We calculated the net spin moment per atom, density of states near the Fermi level and degree of spin polarisation near the Fermi level of 8 crystals of space group Amm2 with PBE, using the unnamed plane-wave code. The table collects the results.

```
crystal    net moment per atom (μB)  DOS within 0.2 eV of the Fermi level (states/eV per atom)  degree of spin polarisation (%)
Be3CuO4                       0.124                                                        0.3                             78.7
TiCrMo2B4                     0.058                                                        0.5                              7.2
TiFe2SnH2                     0.395                                                        0.6                             41.2
HfTiFe2H2                     0.072                                                        0.8                             12.5
Co9Ag                         1.483                                                        0.8                             61.0
Mn5FeSn2                      1.313                                                        0.8                              6.2
Co9Rh                         1.557                                                        0.9                             62.8
Mn3Co3Sn2                     1.431                                                        1.1                             37.1
```

Crystals with a larger net spin moment per atom mostly have a higher density of states near the Fermi level too. TiFe2SnH2 and HfTiFe2H2 go against this. TiFe2SnH2 has the larger net spin moment per atom, 0.395 μB to 0.072 μB, while its density of states near the Fermi level of 0.6 states/eV per atom is lower than the 0.8 states/eV per atom of HfTiFe2H2. Mean net spin moment per atom: 1.490 μB for the 3 crystals that contain cobalt, 0.392 μB for all others.